Collected here are the c-axis product of resistivity and mean free path, bulk modulus and basal-plane Drude plasma energy of 6 crystals of two elements. None of the values is taken from experiment, since each was obtained in a PBE calculation with VASP 6.6.1.

```
crystal           c-axis product of resistivity and mean free path (×10⁻¹⁶ Ω m²)  bulk modulus (GPa)  basal-plane Drude plasma energy (eV)
Al2Co (I4/mmm)                                                              21.2              142.23                                   3.8
ScCu (CsCl type)                                                             9.7               88.13                                   5.1
CdBi2 (P6/mmm)                                                               7.5               43.63                                   7.0
CoAu (P4/mmm)                                                                7.2              158.19                                   6.4
AlB2 (P6/mmm)                                                                6.7              186.42                                   8.4
PdRu (P4/mmm)                                                                3.4              236.81                                   7.6
```

The c-axis product of resistivity and mean free path and the bulk modulus broadly move in opposite directions, so that crystals whose c-axis product of resistivity and mean free path is larger usually have a lower bulk modulus. Not all crystals follow the trend, as Al2Co and CdBi2 show. The c-axis product of resistivity and mean free path is larger for Al2Co (21.2 ×10⁻¹⁶ Ω m² versus 7.5 ×10⁻¹⁶ Ω m²), but the bulk modulus of Al2Co, 142.23 GPa, is higher than that of CdBi2, 43.63 GPa. The bulk modulus spans a range from 43.63 GPa for CdBi2 up to 236.81 GPa for PdRu.